Below are the maximum zone-centre phonon frequency without LO shift, effective electron mass, density and minimum optical phonon frequency for 7 crystals of three elements. All values are my own calculations, done with WC in GPAW 26.7.0.

| crystal | structure | max. phonon at Γ, no LO shift (cm⁻¹) | electron mass (mₑ) | density (g/cm³) | min. optical phonon at Γ (cm⁻¹) |
|---|---|---|---|---|---|
| GaAlSb2 | P-4m2 | 324.4 | 0.11 | 4.9 | 56 |
| ScInN2 | P3m1 | 561.9 | 0.20 | 5.3 | 122 |
| HfInAu | half-Heusler | 163.3 | 0.30 | 12.4 | 140 |
| ZnBeS2 | P3m1 | 564.0 | 0.46 | 3.4 | 108 |
| ZrSiC2 | R3m | 759.4 | 0.49 | 4.5 | 130 |
| ScPdP | half-Heusler | 264.1 | 0.60 | 5.8 | 229 |
| ZrCoAs | half-Heusler | 257.2 | 2.34 | 7.8 | 223 |

Sorting by effective electron mass roughly sorts by minimum optical phonon frequency too, since larger effective electron masses tend to come with higher minimum optical phonon frequencies. One pair that does not fit is ZnBeS2 (effective electron mass 0.46 mₑ, minimum optical phonon frequency 108 cm⁻¹) and ScInN2 (effective electron mass 0.20 mₑ, minimum optical phonon frequency 122 cm⁻¹). The effective electron mass of ZnBeS2 is larger, and still its minimum optical phonon frequency is lower. ZrCoAs has the largest effective electron mass in the table, 2.34 mₑ, and GaAlSb2 has the smallest effective electron mass, 0.11 mₑ.